Density, Poisson's ratio and volume per atom in a set of crystals that contain manganese

This table collects calculated density, Poisson's ratio and volume per atom for 8 crystals that contain manganese, obtained with MACE-MPA-0 in MACE 0.3.16.

| crystal | density (g/cm³) | Poisson's ratio | volume per atom (Å³) |
|---|---|---|---|
| MnCdTe2 (P-4m2) | 5.038 | 0.347 | 34.820 |
| MnCdTe2 (R-3m) | 6.558 | 0.324 | 26.750 |
| HfVMn (Imma) | 10.351 | 0.344 | 15.206 |
| MnPd2Pt2Ru3 (Pmmm) | 13.780 | 0.290 | 14.478 |
| MnNi2Pt (C2/m) | 11.788 | 0.299 | 12.938 |
| Mn2Fe3Co3 (Pmma) | 8.163 | 0.289 | 11.550 |
| Mn2Co3Ni3 (P-4m2) | 8.423 | 0.264 | 11.403 |
| MnFe2Co3Ni6 (Pmm2) | 8.545 | 0.280 | 11.265 |

Among these crystals, the Poisson's ratio is highest for MnCdTe2 (P-4m2) (0.347) and lowest for Mn2Co3Ni3 (0.264). Crystals with a larger volume per atom mostly have a higher Poisson's ratio as well.

MnCdTe2 (R-3m) and HfVMn break the pattern. The volume per atom is 26.750 Å³ for MnCdTe2 (R-3m) and 15.206 Å³ for HfVMn, yet the Poisson's ratio of MnCdTe2 (R-3m), 0.324, is lower than the 0.344 of HfVMn. Taking the 3 crystals that contain cobalt separately, their mean Poisson's ratio is 0.278, compared with 0.321 for the remaining crystals.